Results for films that contain hafnium: mean nearest-neighbour distance and density of states near the Fermi level

For 18 films that contain hafnium, the mean nearest-neighbour distance and density of states near the Fermi level were calculated with PBEsol using VASP, and the results are given below.

```
crystal          crystal structure                     film  mean nearest-neighbour distance (Å)  DOS within 0.2 eV of the Fermi level (states/eV per atom)
HfNbC2(110)                 P4/mmm                    6.8 Å                               2.2034                                                        0.3
HfTaNbC3(010)                 Imm2                    4.5 Å                               2.1581                                                        0.4
Hf2Nb3C5(001)                    –  11 Å, Hf at the surface                               2.1971                                                        0.3
ZrHf3Ti2N6(100)               C2/m                    9.4 Å                               2.1245                                                        0.4
ZrHf2C3(001)                  Immm                   14.7 Å                               2.2576                                                        0.3
Zr2Hf3TiN6(100)               C2/m                    9.5 Å                               2.1414                                                        0.4
HfNb2CN2(010)                 Imm2                    6.6 Å                               2.1337                                                        0.3
Zr5HfAgAu2(100)               Fmm2                    6.9 Å                               2.8337                                                        1.4
HfTiSi2(010)                Pmc2_1                   15.3 Å                               2.5019                                                        0.6
ZrHfC2(100)                 P4/nmm                    9.8 Å                               2.2221                                                        0.4
Zr2HfN3(110)                I4/mmm                    9.1 Å                               2.1930                                                        0.4
Hf2Ni3Si4(110)                Cmce                    4.8 Å                               2.3413                                                        0.6
HfTiC(11-20)                   R3m                    6.3 Å                               2.0754                                                        1.0
HfTi2CN2(010)                 Immm                    8.8 Å                               2.0987                                                        0.3
Hf2TiN3(001)                  Immm                    4.7 Å                               2.1416                                                        0.7
HfTa2C3(010)                  Immm                    4.5 Å                               2.1635                                                        0.4
HfC(110)                 rock salt                    8.1 Å                               2.2313                                                        0.4
HfTiCN(110)                 P4/mmm                    6.6 Å                               2.1485                                                        0.3
```

Comparing mean nearest-neighbour distance with density of states near the Fermi level for these crystals gave no clear tendency in either direction. The calculated mean nearest-neighbour distance was largest for Zr5HfAgAu2(100) (2.8337 Å) and smallest for HfTiC(11-20) (2.0754 Å).